Crystals of three elements: Debye temperature and longitudinal speed of sound

We calculated the Debye temperature and longitudinal speed of sound of 12 crystals of three elements with PBEsol, using the unnamed plane-wave code. The results are collected in the table.

| crystal | structure | elastic Debye temperature (K) | longitudinal speed of sound (km/s) |
|---|---|---|---|
| CdSn5Se6 | C2/m | 222.7 | 3.7 |
| CdPb3S4 | Pm-3m | 237.6 | 3.8 |
| Mg2Ni3B | R-3m | 562.4 | 6.8 |
| SrMgSi | P-6m2 | 319.4 | 5.0 |
| ZrTaN2 | P-6m2 | 584.1 | 6.9 |
| Al5InP6 | P31m | 459.5 | 7.0 |
| HfGeO4 | C2/m | 318.3 | 5.3 |
| Ga2In3As5 | Imm2 | 268.4 | 4.3 |
| WPN | P3m1 | 546.9 | 6.7 |
| Ti2Al3Ag3 | Pm | 352.9 | 5.3 |
| Zr3AlIn2 | P4/mmm | 334.9 | 5.0 |
| ScHO2 | Pa-3 | 795.7 | 9.0 |

There was a general trend in the table for the Debye temperature to be higher when the longitudinal speed of sound was higher. Al5InP6 and Mg2Ni3B went against the tendency. The longitudinal speed of sound was higher for Al5InP6 (7.0 km/s) than for Mg2Ni3B (6.8 km/s), while the Debye temperature of Al5InP6 (459.5 K) was lower than that of Mg2Ni3B (562.4 K).